## Data brief: formation energy and volume per atom of crystals of space group Cm that contain nitrogen

Calculations with r2SCAN+D3(BJ) in the unnamed code gave the formation energy and volume per atom of 7 crystals of space group Cm that contain nitrogen, which are listed in the table. Unlike the other columns, the mean atomic mass came from the formula rather than from the calculations.

```
crystal     formation energy (eV/atom)  mean atomic mass (u)  volume per atom (Å³)
ScAlN2                          -1.783                 24.99                  9.79
AsPN2F4                         -1.510                 26.24                 14.13
Sc2AlInN4                       -1.404                 35.97                 10.82
YGaIn2N4                        -0.603                 55.54                 14.98
AlGa2In3N6                      -0.514                 49.58                 13.09
AgCNO                           -0.269                 37.47                 13.84
GaInAsN                         -0.030                 68.37                 18.41
```

GaInAsN had the highest formation energy, at -0.030 eV/atom, and ScAlN2 the lowest, at -1.783 eV/atom. The mean atomic mass mostly rose with the formation energy across the table. An exception appeared between AgCNO and YGaIn2N4. The formation energy was -0.269 eV/atom for AgCNO and -0.603 eV/atom for YGaIn2N4, but the mean atomic mass was 37.47 u and 55.54 u, so the mean atomic mass of AgCNO was lower. The mean formation energy was -0.382 eV/atom for the 3 crystals that contain gallium and -1.242 eV/atom for all other entries.